Each of the 9 single layers that contain fluorine in the table was calculated with r2SCAN in VASP 6.6.1, and the columns give the resulting minimum direct gap and in-plane Young's modulus.

\begin{tabular}{lrr}
\hline
crystal & minimum direct gap (eV) & in-plane Young's modulus (N/m) \\
\hline
KF & 5.9 & 35.2 \\
RbF & 5.6 & 30.5 \\
CdF2 & 4.6 & 41.2 \\
BiOF & 4.4 & 104.8 \\
CaSnI2F2 & 2.9 & 54.4 \\
PbBrF & 3.9 & 49.9 \\
SrSnI2F2 & 2.9 & 49.9 \\
PbClF & 4.7 & 53.5 \\
CsF & 5.3 & 24.1 \\
\hline
\end{tabular}

Crystals with a larger minimum direct gap mostly have a lower in-plane Young's modulus, though not without exception. The tendency does not hold for BiOF and SrSnI2F2. With 4.4 eV against 2.9 eV, BiOF leads in minimum direct gap, while its in-plane Young's modulus of 104.8 N/m is higher than the 49.9 N/m of SrSnI2F2.